### Table of Fermi velocity and density of states near the Fermi level for crystals with the Heusler structure

Calculations with PBEsol in FLEUR provide the Fermi velocity and density of states near the Fermi level of 9 crystals with the Heusler structure, which are given in the table below. The calculations use structures that had previously been relaxed with r2SCAN. The mean atomic mass follows from the formula and is therefore not a calculated result.

| crystal | mean Fermi velocity (×10⁵ m/s) | DOS within 0.2 eV of the Fermi level (states/eV per atom) | mean atomic mass (u) |
|---|---|---|---|
| LiNi2Sn | 5.236 | 0.623 | 61 |
| MnGaNi2 | 4.123 | 0.696 | 61 |
| TiZnNi2 | 3.513 | 0.765 | 58 |
| NiAu2Sn | 5.583 | 0.628 | 143 |
| TiGaNi2 | 2.855 | 0.839 | 59 |
| FeCo2Pb | 1.845 | 1.255 | 95 |
| TiAlNi2 | 3.063 | 0.862 | 48 |
| MnGaPt2 | 6.151 | 0.518 | 129 |
| TiInNi2 | 2.856 | 0.879 | 70 |

MnGaPt2 shows the highest Fermi velocity in the table (6.151 ×10⁵ m/s), while the lowest belongs to FeCo2Pb (1.845 ×10⁵ m/s). In general, a higher Fermi velocity goes together with a lower density of states near the Fermi level. An exception is NiAu2Sn. Its Fermi velocity of 5.583 ×10⁵ m/s exceeds the 5.236 ×10⁵ m/s of LiNi2Sn, but its density of states near the Fermi level, 0.628 states/eV per atom, is higher than that of LiNi2Sn, 0.623 states/eV per atom. Along TiAlNi2 3.063 ×10⁵ m/s, TiGaNi2 2.855 ×10⁵ m/s, TiInNi2 2.856 ×10⁵ m/s, where one element descends its group, the Fermi velocity does not move steadily up or down.